Crystals of space group Pm: calculated density of states near the Fermi level, volume per atom and density

Listed below are density of states near the Fermi level, volume per atom and density for 6 crystals of space group Pm. None of the values is measured, since all come from PBEsol calculations in VASP.

| crystal | DOS within 0.2 eV of the Fermi level (states/eV per atom) | volume per atom (Å³) | density (g/cm³) |
|---|---|---|---|
| HfCo2NiSi4 | 0.540 | 12.8 | 7.61 |
| CoNi2AuGe4 | 0.339 | 14.2 | 9.73 |
| ZrHfTi2Si4 | 0.288 | 15.8 | 6.29 |
| Cu2Ag3AuSn2 | 0.266 | 16.9 | 10.84 |
| Ni3PtSi2Ge2 | 0.307 | 13.3 | 8.96 |
| Fe3Pd5 | 0.831 | 13.6 | 10.67 |

Where the density of states near the Fermi level is higher, the volume per atom is usually smaller. The trend does not hold for CoNi2AuGe4 relative to Ni3PtSi2Ge2. The density of states near the Fermi level is higher for CoNi2AuGe4 (0.339 states/eV per atom) than for Ni3PtSi2Ge2 (0.307 states/eV per atom). The volume per atom of CoNi2AuGe4 (14.2 Å³) is nonetheless larger than that of Ni3PtSi2Ge2 (13.3 Å³). Across the table, the volume per atom is largest for Cu2Ag3AuSn2 and smallest for HfCo2NiSi4. The two values are 16.9 Å³ and 12.8 Å³. Crystals that contain nickel number 3 in this table. Their mean volume per atom is 13.4 Å³, compared with 15.4 Å³ for the others.